Values of density of states near the Fermi level, degree of spin polarisation near the Fermi level and net spin moment per atom for 10 crystals that contain cobalt. They were calculated in VASP with r2SCAN. Before these calculations, all structures had been relaxed with LDA.

\begin{tabular}{lrrrr}
\hline
crystal & structure & DOS within 0.2 eV of the Fermi level (states/eV per atom) & degree of spin polarisation (\%) & net moment per atom (μB) \\
\hline
Fe3Co & R-3m & 0.3 & 23.23 & 2.381 \\
Mn2Fe5Co3 & P4/mmm & 0.5 & 44.97 & 2.054 \\
Fe5Co3Pd2 & P4/mmm & 0.5 & 49.97 & 2.063 \\
Co3Ag3Sn2 & R3m & 0.5 & 35.32 & 0.591 \\
Fe5Co3Pt2 & P4/mmm & 0.5 & 49.49 & 2.069 \\
Co4Cu & Immm & 0.6 & 59.04 & 1.426 \\
AlCo6W & P4/mmm & 0.7 & 73.76 & 0.602 \\
TaAlCo6 & P4/mmm & 0.8 & 83.25 & 0.718 \\
Fe5Co3Ni2 & P4/mmm & 0.8 & 71.63 & 2.118 \\
Fe2CoNi & P4/mmm & 0.9 & 70.89 & 2.065 \\
\hline
\end{tabular}

- The degree of spin polarisation near the Fermi level of TaAlCo6 is 83.25 %, the highest here. The degree of spin polarisation near the Fermi level of Fe3Co is 23.23 %, the lowest here.
- The density of states near the Fermi level follows the degree of spin polarisation near the Fermi level in most cases. A higher degree of spin polarisation near the Fermi level tends to mean a higher density of states near the Fermi level.
- An example that breaks the trend is AlCo6W, whose degree of spin polarisation near the Fermi level of 73.76 % is higher than the 70.89 % of Fe2CoNi, but whose density of states near the Fermi level of 0.7 states/eV per atom is lower than the 0.9 states/eV per atom of Fe2CoNi.
- For Fe5Co3Ni2 71.63 %, Fe5Co3Pd2 49.97 %, Fe5Co3Pt2 49.49 %, only one element differs, going down its group. Each step lowers the degree of spin polarisation near the Fermi level.